Here are calculated values for 11 point defects in crystals that contain oxygen, covering defect formation energy, outward shift of the neighbours and gap between filled and empty levels, obtained with PBE using Quantum ESPRESSO.

```
crystal,crystal structure,defect,defect formation energy (eV),mean outward shift of neighbours (Å),gap between filled and empty levels (eV)
Bi2SeO2,I4/mmm,"Bi-on-Se antisite, cell of 25 atoms",2.53,0.009,0.00
Li2O,antifluorite,"Li vacancy, cell of 47 atoms",3.44,0.133,0.00
CaSc2CO2,I4/mmm,"Ca vacancy, cell of 29 atoms",2.85,0.288,0.00
Sr2MnO4,I4/mmm,"Mn vacancy, cell of 27 atoms",8.25,0.200,0.00
YTaO4,P2/c,"Ta vacancy, cell of 23 atoms",17.04,0.182,0.04
Zn3CdO4,P3m1,"Zn-on-Cd antisite, cell of 32 atoms",-1.08,-0.170,0.33
BiSbAs2O10,P-1,"O vacancy (site 3 of 5), cell of 27 atoms",0.42,0.122,0.96
Ba3ZrSnO7,I4mm,"O vacancy (next to 1 Sn), cell of 23 atoms",4.32,-0.123,1.02
ScAl3O6,Cm,"O vacancy (next to 3 Al), cell of 29 atoms",6.43,-0.099,2.86
Al2O3,R3m,"O vacancy (site 2 of 3), cell of 34 atoms",1.54,-0.105,3.07
SiGeO4,C222_1,"O vacancy (site 2 of 2), cell of 23 atoms",3.86,-0.287,4.41
```

Crystals with a larger gap between filled and empty levels tend to have a smaller outward shift of the neighbours, though the trend is not strict. One pair that goes against the trend is the O vacancy in ScAl3O6 and the Zn-on-Cd antisite in Zn3CdO4. The gap between filled and empty levels is 2.86 eV for the O vacancy in ScAl3O6 and 0.33 eV for the Zn-on-Cd antisite in Zn3CdO4, while the outward shift of the neighbours is -0.099 Å and -0.170 Å, so the outward shift of the neighbours of the O vacancy in ScAl3O6 is larger despite its larger gap between filled and empty levels. The Ca vacancy in CaSc2CO2 has the largest outward shift of the neighbours in the table at 0.288 Å, while the O vacancy in SiGeO4 has the smallest at -0.287 Å.

The defect energies are for neutral defects, with atoms exchanged with the pure elements.